### Calculated density of states near the Fermi level and work function of films that contain nickel

The table below collects the density of states near the Fermi level and work function of 8 films that contain nickel, all of which were calculated with LDA in VASP 6.6.1. The crystal structures used in these calculations had previously been relaxed with PBEsol.

| crystal | crystal structure | film | DOS within 0.2 eV of the Fermi level (states/eV per atom) | work function (eV) |
|---|---|---|---|---|
| NiCu(110) | P4/mmm | 14.0 Å | 1.60 | 5.248 |
| NiPtRu2(010) | Cm | 5.3 Å | 1.55 | 5.142 |
| MnGaNi2(100) | I4/mmm | 7.5 Å | 0.78 | 4.798 |
| LaNi2SiGe(110) | I4mm | 6.2 Å | 0.67 | 3.993 |
| NiSn(001) | Pnma | 8.7 Å | 0.60 | 4.409 |
| TiNiSi2(100) | Pmmn | 7.7 Å | 0.56 | 4.821 |
| SrNiCuAs2(100) | I-4m2 | 6.2 Å | 0.56 | 3.968 |
| In3Ni2(0001) | P-3m1 | 10.6 Å | 0.48 | 4.400 |

The largest work function in the table is found for NiCu(110), namely 5.248 eV, and the smallest for SrNiCuAs2(100), namely 3.968 eV. As a rough tendency, rather than a strict rule, the work function is larger for those crystals whose density of states near the Fermi level is higher. The comparison between LaNi2SiGe(110) and TiNiSi2(100) does not fit this picture. The density of states near the Fermi level of LaNi2SiGe(110) is 0.67 states/eV per atom, higher than the 0.56 states/eV per atom of TiNiSi2(100), but the work function of LaNi2SiGe(110) is smaller, at 3.993 eV compared with 4.821 eV.